## Mean nearest-neighbour distance, density and formation energy in a set of crystals of three elements

Below are the mean nearest-neighbour distance, density and formation energy of 10 crystals of three elements. We calculated them with PBEsol, using the unnamed plane-wave code.

| crystal | structure | mean nearest-neighbour distance (Å) | density (g/cm³) | formation energy (eV/atom) |
|---|---|---|---|---|
| InTlS2 | I222 | 2.69 | 6.435 | -0.3337 |
| SiSn2Pb | R3m | 2.68 | 6.074 | 0.2261 |
| VWGe4 | P4/mmm | 2.64 | 9.971 | -0.1406 |
| ZrTaV4 | Cm | 2.63 | 8.635 | -0.0169 |
| PtTeSe | P3m1 | 2.60 | 10.174 | -0.4017 |
| Co3IrW2 | R-3m | 2.48 | 16.234 | -0.0136 |
| Al4Co3Ni4 | P3m1 | 2.36 | 6.686 | -0.3352 |
| Ba3GaO5 | I4/mcm | 2.22 | 6.222 | -2.3613 |
| Mg3ZnF8 | Immm | 2.00 | 3.604 | -3.2250 |
| NiPbO2 | Cmcm | 2.00 | 8.492 | -0.8760 |

Of all the crystals here, SiSn2Pb has the highest formation energy: 0.2261 eV/atom. At the other end sits Mg3ZnF8, with -3.2250 eV/atom. On the whole, a crystal with a larger mean nearest-neighbour distance also has a higher formation energy. This is a tendency, not a law. InTlS2 and Co3IrW2 break the pattern. With 2.69 Å against 2.48 Å, InTlS2 has the larger mean nearest-neighbour distance. Its formation energy of -0.3337 eV/atom is lower than the -0.0136 eV/atom of Co3IrW2.